VASP 6.6.1 calculations with r2SCAN gave the minimum direct gap, electron affinity and ionisation energy of the 18 films with (110) faces that contain silicon set out in the table. These runs used structures relaxed previously with PBEsol.

```
crystal          crystal structure                     film  minimum direct gap (eV)  electron affinity (eV)  ionisation energy (eV)
HfSiO4(110)               I4_1/amd                    9.3 Å                      5.1                    3.18                   8.263
Lu2Si2O7(110)                 C2/m                   15.8 Å                      4.8                    2.14                   6.976
Si2N2O(110)                 Cmc2_1                    9.4 Å                      4.4                    2.74                   6.960
SiO2(110)                        –   11 Å, O at the surface                      4.3                    4.20                   8.508
Si3SO5(110)                      –   11 Å, S at the surface                      3.6                    3.85                   7.381
SiGeO4(110)                 I4_1md                    6.5 Å                      3.5                    5.40                   8.931
MgSiN2(110)                  I-42d                    9.8 Å                      3.3                    2.40                   5.537
SiC(110)               zinc blende          4.6 Å, H-capped                      3.3                    2.37                   5.449
Si3SeO5(110)                     –  11 Å, Se at the surface                      3.1                    3.78                   6.785
Mg2HgSi3N6(110)                  –  10 Å, Hg at the surface                      2.7                    3.31                   5.793
ZrSiSO3(110)                     –    9 Å, S at the surface                      2.6                    4.27                   6.737
ZrSiSeO3(110)                    –   9 Å, Se at the surface                      2.0                    4.05                   5.629
Si(110)                       C2/m         10.2 Å, H-capped                      2.0                    3.38                   5.024
SiGe(110)              zinc blende          5.9 Å, H-capped                      1.8                    3.09                   4.873
ZrSiO4(110)                  F-43m                   11.7 Å                      1.6                    4.09                   5.656
SiTe2(110)                   I-42d                   20.0 Å                      1.2                    4.52                   5.652
SiGe7(110)                    C2/m         13.0 Å, H-capped                      0.8                    3.72                   4.572
MgSiAs2(110)                 I-42d                    6.3 Å                      0.6                    4.73                   5.299
```

The largest minimum direct gap in the table belongs to HfSiO4(110) (5.1 eV), and the smallest to MgSiAs2(110) (0.6 eV). On the whole, crystals with a larger minimum direct gap also have a higher ionisation energy. The tendency is not without exceptions. Lu2Si2O7(110) goes against this: its minimum direct gap is larger than that of SiGeO4(110) (4.8 eV against 3.5 eV), yet its ionisation energy is lower (6.976 eV against 8.931 eV). Taking only the 10 crystals that contain oxygen gives a mean minimum direct gap of 3.5 eV. The rest of the table gives 2.0 eV.